# Minimum direct gaps in crystals that contain beryllium

Here we look at 8 crystals that contain beryllium. The table shows their minimum direct gaps. We calculated these values with PBE, using VASP 6.6.1. The structures used here were not relaxed with the same method. They were relaxed beforehand with PBEsol. One column is different from the others. The mean atomic mass comes from the formula, not from the calculations.

```
crystal	structure	mean atomic mass (u)	minimum direct gap (eV)
ZnBeTe2	P-4m2	82.4	2.054
Be3CdSeS3	R3m	39.3	1.052
ZnBe2CdO4	Pm	32.5	1.514
LiBeAs	P4/nmm	30.3	1.310
Na2BeO2	I4/mmm	17.4	2.588
Na2Be2O3	P2_1/c	16.0	4.437
BeF2	P3_121	15.7	8.557
BeO	P4_2/mnm	12.5	7.279
```

The minimum direct gap is largest for BeF2. Its value is 8.557 eV. The minimum direct gap is smallest for Be3CdSeS3. Its value is 1.052 eV. Now compare the mean atomic mass with the minimum direct gap. Crystals with a higher mean atomic mass mostly have a smaller minimum direct gap. This is a tendency, not a strict rule. Be careful with this trend. For ZnBeTe2, the mean atomic mass is 82.4 u and the minimum direct gap is 2.054 eV. For LiBeAs, the mean atomic mass is 30.3 u and the minimum direct gap is 1.310 eV. Here the higher mean atomic mass comes with a minimum direct gap that is larger. A similar mean atomic mass does not mean a similar minimum direct gap. Na2Be2O3 has 16.0 u and BeF2 has 15.7 u. Yet their minimum direct gap values are 4.437 eV and 8.557 eV.